## Computed lattice parameter a and maximum zone-centre phonon frequency without LO shift of selected crystals of space group F-43m that contain silicon

Using GPAW at the PBE level, we calculated the lattice parameter a and maximum zone-centre phonon frequency without LO shift of 7 crystals of space group F-43m that contain silicon. The values are listed below. The mean atomic mass is determined by the formula and does not depend on the calculations.

| crystal | a (Å) | mean atomic mass (u) | max. phonon at Γ, no LO shift (cm⁻¹) |
|---|---|---|---|
| Zr5SiN8 | 8.94 | 43 | 775.94 |
| Hf5SiN8 | 8.91 | 74 | 835.36 |
| CsRbSiF6 | 8.88 | 40 | 691.22 |
| SnSiO4 | 8.19 | 35 | 1063.98 |
| TiSiO4 | 7.97 | 23 | 1054.15 |
| NaLiSiH6 | 7.04 | 7 | 1919.06 |
| ZnFeCoSi | 5.79 | 52 | 276.81 |

Crystals with a higher mean atomic mass tend to have a lower maximum zone-centre phonon frequency without LO shift, although the trend is not perfect. The trend does not hold everywhere. Compare Hf5SiN8 and CsRbSiF6, with a mean atomic mass of 74 u and 40 u respectively. Although Hf5SiN8 has the higher mean atomic mass, its maximum zone-centre phonon frequency without LO shift of 835.36 cm⁻¹ is higher than the 691.22 cm⁻¹ found for CsRbSiF6. At the top of the range for maximum zone-centre phonon frequency without LO shift is NaLiSiH6, with 1919.06 cm⁻¹. At the bottom is ZnFeCoSi, with 276.81 cm⁻¹.